## Gap between filled and empty levels and maximum atomic spin moment computed for point defects in crystals that contain sulfur

The data set contains 8 point defects in crystals that contain sulfur. For each, the gap between filled and empty levels and maximum atomic spin moment were calculated with r2SCAN+D3(BJ), using VASP 6.6.1. The geometries used here were obtained from an earlier relaxation with r2SCAN.

| crystal | crystal structure | defect | gap between filled and empty levels (eV) | max. spin moment of an atom (μB) |
|---|---|---|---|---|
| CdSbS2Br | C2/m | 25% Se | 0.56 | 0.51 |
| Mg3SeS2 | P3m1 | P-doped, cell of 24 atoms | 0.00 | 0.32 |
| Hg3S2Cl2 | I2_13 | As-doped, cell of 28 atoms | 0.75 | 0.31 |
| MgBe4Se4S | Imm2 | Sb-doped, cell of 50 atoms | 0.92 | 0.29 |
| Ag3AsS3 | R3c | 25% Si | 0.61 | 0.24 |
| ZnAl2S4 | I-4 | 10% Ge | 0.46 | 0.19 |
| Li3SbS3 | R-3 | Mg-doped, cell of 28 atoms | 0.10 | 0.15 |
| GeCS4 | I-4 | Sb-doped, cell of 30 atoms | 0.47 | 0.14 |

Sb-doped MgBe4Se4S shows the largest gap between filled and empty levels in the set, 0.92 eV, while P-doped Mg3SeS2 shows the smallest, 0.00 eV. No systematic connection between the maximum atomic spin moment and the gap between filled and empty levels is apparent in these data.